For 9 crystals that contain nickel, the volume per atom, bulk modulus and Poisson's ratio were computed at the PBEsol level with VASP. The values are given in the table.

```
crystal              volume per atom (Å³)  bulk modulus (GPa)  Poisson's ratio
NiHg3 (Cu3Au type)                   18.1               100.8           0.4290
NiPdSiGe (P4mm)                      13.4               161.7           0.3758
NiPdSiGe (Pmm2)                      13.4               162.5           0.3755
Ni2AsP (P-6m2)                       13.0               170.0           0.3488
LuNi2Ge2 (I4/mmm)                    15.2               135.3           0.3436
Ga3NiRu2 (P-3m1)                     12.9               211.3           0.3148
Al4NiPtIrRu (Pmmm)                   13.1               212.4           0.3101
ScNi2 (cubic Laves)                  13.2               157.9           0.3095
InNi (P6/mmm)                        16.8               118.8           0.2916
```

In general, a higher bulk modulus went together with a smaller volume per atom, although not in every case. The comparison of NiPdSiGe (Pmm2) with ScNi2 ran counter to this: a bulk modulus of 162.5 GPa against 157.9 GPa came with a volume per atom of 13.4 Å³ against 13.2 Å³, so the volume per atom of NiPdSiGe (Pmm2) was larger. Of the crystals listed, Al4NiPtIrRu had the highest bulk modulus (212.4 GPa) and NiHg3 the lowest (100.8 GPa).